The table below lists the calculated formation energy, density and lattice parameter a of 9 crystals with the rock-salt structure. All values were obtained with SCAN in GPAW 26.7.0.

| crystal | formation energy (eV/atom) | density (g/cm³) | a (Å) |
|---|---|---|---|
| LiBr | -1.842 | 3.50 | 5.4810 |
| VCl | -0.267 | 3.85 | 5.3034 |
| TiN | -1.934 | 5.41 | 4.2344 |
| GeSe | -0.170 | 5.73 | 5.6028 |
| VC | -0.519 | 5.85 | 4.1499 |
| VN | -1.087 | 6.22 | 4.1077 |
| GeTe | -0.037 | 6.39 | 5.9267 |
| NbC | -0.651 | 7.81 | 4.4685 |
| TaC | -0.640 | 14.58 | 4.4464 |

At the upper end of the density column stands TaC with 14.58 g/cm³. At the lower end stands LiBr with 3.50 g/cm³. No clear connection between the density and the formation energy can be seen in these data.